The table lists the elastic constant C44, density, longitudinal speed of sound and formation energy of 8 crystals of space group P3m1, calculated with PET-OMat-S in UPET 0.3.1.

```
crystal      C44 (GPa)  density (g/cm³)  longitudinal speed of sound (km/s)  formation energy (eV/atom)
CoPtRuSi6           49            6.543                               5.651                     −0.4016
Co6Ni2SiGe3         40            8.685                               5.270                     −0.2036
HfWC                92           14.659                               4.940                     −0.4460
Zn2BeSe2S           29            4.456                               4.887                     −0.7172
HfCrC               41           10.338                               4.815                     −0.2941
MgCd2HgS4           15            4.692                               4.012                     −0.7064
MnRhBiAs            36            9.337                               3.373                     −0.0920
GaAuBi2              2            8.465                               2.220                      0.1322
```

Crystals with a higher elastic constant C44 mostly have a higher longitudinal speed of sound. HfWC runs against this: its elastic constant C44 is higher than that of CoPtRuSi6 (92 GPa against 49 GPa), but its longitudinal speed of sound is lower (4.940 km/s against 5.651 km/s). HfWC has the highest elastic constant C44 in the table (92 GPa), and GaAuBi2 has the lowest (2 GPa).

These results do not establish that each crystal can be made, and some of them exist only on paper.